## Calculated band gap and ionisation energy across films with (010) faces

Covered here: 13 films with (010) faces, each with its band gap and ionisation energy as calculated by PBEsol in GPAW 26.7.0.

| crystal | crystal structure | film | band gap (eV) | ionisation energy (eV) |
|---|---|---|---|---|
| ZrHfO4(010) | P2_1/m | 3.4 Å | 4.252 | 7.2 |
| Mg2SiO4(010) | Pbam | 13.2 Å | 3.703 | 5.9 |
| LiGaS2(010) | Pna2_1 | 15.8 Å | 2.890 | 6.4 |
| Al2O3(010) | Pbcn | 7.2 Å | 2.417 | 6.4 |
| ZnSiN2(010) | Pna2_1 | 6.2 Å | 2.413 | 6.1 |
| Mg2CdO3(010) | Immm | 6.7 Å | 1.865 | 5.1 |
| Cs2RbKS6(010) | Cm | 7.6 Å | 1.637 | 4.4 |
| Hg2SeS(010) | Cm | 6.4 Å | 1.219 | 5.7 |
| ZnCd3Ge4N8(010) | – | 14 Å, Zn at the surface | 1.060 | 6.2 |
| Si2Sn(010) | Imm2 | 6.1 Å, H-capped | 1.026 | 4.8 |
| AlIn2N3(010) | Imm2 | 10.2 Å | 0.678 | 5.2 |
| Ga5Sb4As(010) | Cm | 8.5 Å | 0.642 | 4.6 |
| GaInS3(010) | Cc | 10.0 Å | 0.555 | 5.6 |

Sorting by ionisation energy shows a tendency: the higher the ionisation energy, the larger the band gap, with some departures. For GaInS3(010) (ionisation energy 5.6 eV, band gap 0.555 eV) and Cs2RbKS6(010) (ionisation energy 4.4 eV, band gap 1.637 eV), the tendency fails: the higher ionisation energy belongs to GaInS3(010), yet its band gap is smaller. Crystals that contain oxygen, 4 in all, reach a mean band gap of 3.059 eV. The remaining ones come to 1.347 eV.